For 7 sheets that contain tellurium, ionisation energy and electron affinity were computed with AM05, using SIESTA, and are collected below.

```
crystal      ionisation energy (eV)  electron affinity (eV)
GaIn5Te2Se4                     5.5                     4.1
GaIn5Te4Se2                     5.3                     3.8
InTe                            5.3                     3.8
GaIn5Te6                        5.2                     3.7
Bi3SbTe6                        5.2                     4.3
GaBi2SbTe6                      4.9                     4.8
MoTe2                           4.8                     3.7
```

Looking down the ionisation energy column, the values run from 4.8 eV for MoTe2 to 5.5 eV for GaIn5Te2Se4. No clear relation between ionisation energy and electron affinity shows up in this table. Among the 4 crystals that contain indium, the mean ionisation energy comes to 5.3 eV, while the others have a mean of 5.0 eV.